**Table of substitution energy and distance to the site's neighbours for indium-doped crystals that contain oxygen**

For each of 10 indium-doped crystals that contain oxygen, the table records the substitution energy and distance to the site's neighbours as calculated with r2SCAN in VASP.

```
crystal    crystal structure                      defect  substitution energy (eV)  mean distance to neighbours (Å)
ScTaSi2O8              I-4m2  In-doped, cell of 36 atoms                       8.5                            1.956
ZrO2                  Pca2_1  In-doped, cell of 24 atoms                       8.1                            2.238
BaSrTi2O6               Amm2  In-doped, cell of 30 atoms                       7.1                            2.124
ZrHfGe2O8                I-4  In-doped, cell of 24 atoms                       2.9                            2.034
Ba2SnO4                 Pbam  In-doped, cell of 28 atoms                       2.0                            2.262
Cr2CoO4               spinel  In-doped, cell of 28 atoms                       0.8                            2.061
Cr2CdO4               spinel  In-doped, cell of 28 atoms                       0.6                            2.115
CdO                rock salt  In-doped, cell of 32 atoms                      −1.0                            2.238
TiIrO4                  Cmmm  In-doped, cell of 24 atoms                      −2.0                            2.119
Al2CdSnO6              P-3m1  In-doped, cell of 40 atoms                      −2.3                            2.164
```

Across the table, the substitution energy does not follow the distance to the site's neighbours in any evident way. No crystal in the table exceeds the distance to the site's neighbours of In-doped Ba2SnO4, which is 2.262 Å, and none falls below that of In-doped ScTaSi2O8, which is 1.956 Å. All defects are taken as neutral, with energies referred to exchange of atoms with the pure elements.